## Table of crystals of space group Ama2 with volume per atom, effective hole mass and density

For 9 crystals of space group Ama2 I ran PBE calculations in VASP 6.6.1. The table gives the resulting volume per atom, effective hole mass and density. The mean atomic mass follows from the formula alone.

| crystal | volume per atom (Å³) | hole mass (mₑ) | mean atomic mass (u) | density (g/cm³) |
|---|---|---|---|---|
| MgZnCd2Te4 | 34.1 | 0.239 | 103.1 | 5.0 |
| BaHgGeSe4 | 31.5 | 0.806 | 103.8 | 5.5 |
| SnPb2S4 | 27.7 | 0.962 | 94.5 | 5.7 |
| KVCu2Se4 | 25.7 | 0.886 | 66.6 | 4.3 |
| SrAlInS4 | 25.4 | 1.017 | 51.1 | 3.3 |
| SrTiCu2Se4 | 24.6 | 0.685 | 72.3 | 4.9 |
| Zn4TeSe2S | 24.1 | 0.232 | 72.4 | 5.0 |
| La2YNbO7 | 14.5 | 1.764 | 52.0 | 6.0 |
| Al2GaBN4 | 9.6 | 0.603 | 23.8 | 4.1 |

MgZnCd2Te4 has the largest volume per atom in the table, 34.1 Å³. Al2GaBN4 has the smallest, 9.6 Å³. A higher mean atomic mass tends to go with a larger volume per atom, though not in every case. Zn4TeSe2S and KVCu2Se4 go against this. Zn4TeSe2S has the higher mean atomic mass (72.4 u against 66.6 u), yet its volume per atom is smaller: 24.1 Å³ against 25.7 Å³. Volumes from PBE tend to be a little too large. The densities are therefore slightly too low.